Calculations with r2SCAN in the unnamed plane-wave code gave the maximum gap near the Fermi level and maximum atomic spin moment shown here. The set covers 13 point defects in crystals that contain indium. Before these calculations, the geometries were relaxed with PBE.

```
crystal	crystal structure	defect	max. gap near the Fermi level (eV)	max. spin moment of an atom (μB)
Y2AlGa2InN6	P1	N vacancy (site 6 of 6), cell of 35 atoms	1.344	0.09
AlGaIn4N6	Cm	N interstitial, cell of 37 atoms	0.312	0.28
In2PO5	P-1	N-doped, cell of 32 atoms	0.936	0.07
GaIn3O6	R3	N-doped, cell of 40 atoms	1.260	0.64
ScInSiGeO7	P1	P-doped, cell of 33 atoms	1.479	0.35
Al2Ga3In3N8	Cm	Hg-doped, cell of 32 atoms	0.531	0.24
Y2Sc3InN6	Pm	Y vacancy (site 1 of 2), cell of 35 atoms	2.122	0.15
InBiSe3	–	Ca-doped, sheet, cell of 35 atoms	1.511	0.06
GaInP2	Pmn2_1	P vacancy (next to 1 Ga and 3 In), −2.25% biaxial strain in the (001) plane, cell of 31 atoms	0.348	0.10
AlGaIn2N4	Pm	C-doped, cell of 32 atoms	0.903	0.28
GaInAsP	Cm	P interstitial, cell of 37 atoms	0.423	0.17
AlInCu2O4	P-3m1	Cu vacancy, cell of 31 atoms	1.054	0.15
Al3In2As5	C2	Pb-doped, cell of 30 atoms	0.611	0.09
```

No clear trend links the maximum atomic spin moment to the maximum gap near the Fermi level here. The maximum atomic spin moment is largest for N-doped GaIn3O6 and smallest for Ca-doped InBiSe3. The two values are 0.64 μB and 0.06 μB. Group 1: the 4 crystals that contain oxygen, mean maximum atomic spin moment 0.30 μB. Group 2: all others, mean maximum atomic spin moment 0.16 μB.